## Surface energy and work function for a set of films that contain nickel: calculated values

For 9 films that contain nickel, the surface energy and work function were calculated with AM05 using SIESTA. The results are collected in the following table.

```
crystal,crystal structure,film,surface energy (J/m²),work function (eV)
Y2AlNi2(100),Immm,4.1 Å,1.62,2.9
LaNi2Ge2(100),I4/mmm,6.2 Å,1.61,3.5
Al3Ni2(10-11),R-3m,9.5 Å,1.77,4.1
NiRu2(11-20),P-3m1,6.6 Å,3.10,4.1
InNi2Sb(100),Pmn2_1,5.7 Å,1.36,4.3
NiCuSb2(10-10),P-3m1,14.0 Å,0.94,4.3
NiCu2Sn(010),P2_1/m,6.4 Å,1.48,4.5
NiSi(010),Pmmn,9.8 Å,2.13,4.7
NiCu3(111),Cu3Au type,6.1 Å,2.18,4.9
```

No crystal in the table exceeds the surface energy of NiRu2(11-20), which is 3.10 J/m², and none falls below that of NiCuSb2(10-10), which is 0.94 J/m². The work function and the surface energy do not appear to be related in any systematic way here.